## Summary of gap between filled and empty levels and maximum shift of a host atom in point defects in crystals that contain fluorine

For 10 point defects in crystals that contain fluorine, gap between filled and empty levels and maximum shift of a host atom were calculated with PBE in CP2K 2026.2 and are tabulated below.

```
crystal    crystal structure                                                                       defect  gap between filled and empty levels (eV)  max. shift of a host atom (Å)
CdF2                fluorite                                             F interstitial, cell of 25 atoms                                       0.0                           0.10
CdPtF6                   R-3                                            Cd interstitial, cell of 33 atoms                                       1.2                           0.98
LuSc2F9                 Cmmm                                    F vacancy (site 3 of 4), cell of 23 atoms                                       0.4                           0.34
CdSnF6                   R-3                                            Sn interstitial, cell of 33 atoms                                       1.9                           0.97
BaSrF4                  R-3m                                          Sr-on-Ba antisite, cell of 24 atoms                                       6.3                           0.09
Cs2CdHgF6              Fm-3m                                                  F vacancy, cell of 29 atoms                                       0.0                           0.31
BaClF                 P4/nmm                                                  F vacancy, cell of 23 atoms                                       0.5                           0.03
CrF3                    R-3c                                             H interstitial, cell of 33 atoms                                       0.0                           0.31
BaPbF6                  R-3m  Pb interstitial, +1.6% biaxial strain in the (0001) plane, cell of 25 atoms                                       2.2                           2.56
KAgGeF6                F-43m                                                 Ge vacancy, cell of 35 atoms                                       0.0                           0.50
```

For the 3 entries that contain barium, the mean gap between filled and empty levels comes to 3.0 eV, compared with 0.5 eV for the rest. Sorting by the maximum shift of a host atom gives no clear trend in the gap between filled and empty levels.